Computed volume per atom, minimum optical phonon frequency and maximum zone-centre phonon frequency without LO shift for crystals of space group Pa-3

The table below gives the volume per atom, minimum optical phonon frequency and maximum zone-centre phonon frequency without LO shift for 8 crystals of space group Pa-3, all of them calculated with MACE-MPA-0 in MACE.

| crystal | volume per atom (Å³) | min. optical phonon at Γ (cm⁻¹) | max. phonon at Γ, no LO shift (cm⁻¹) |
|---|---|---|---|
| GaSb2 | 26.19 | 24 | 148.6 |
| ZnSb2 | 25.45 | 11 | 153.3 |
| PtSb2 | 23.45 | 64 | 176.8 |
| PdAs2 | 18.76 | 85 | 236.6 |
| PtAs2 | 18.39 | 99 | 273.5 |
| NiAs2 | 15.99 | 94 | 251.3 |
| HgO2 | 14.87 | 38 | 753.2 |
| FeS2 | 13.25 | 189 | 386.6 |

The calculated volume per atom is smallest for FeS2, with 13.25 Å³, and largest for GaSb2, with 26.19 Å³. On the whole, the maximum zone-centre phonon frequency without LO shift falls as the volume per atom rises: where the volume per atom is larger, the maximum zone-centre phonon frequency without LO shift is mostly lower.

This does not hold for PtAs2 and NiAs2. Although PtAs2 has the larger volume per atom (18.39 Å³ against 15.99 Å³), its maximum zone-centre phonon frequency without LO shift (273.5 cm⁻¹) is higher than that of NiAs2 (251.3 cm⁻¹). The 3 crystals that contain antimony have a mean volume per atom of 25.03 Å³, compared with 16.25 Å³ for the remaining ones.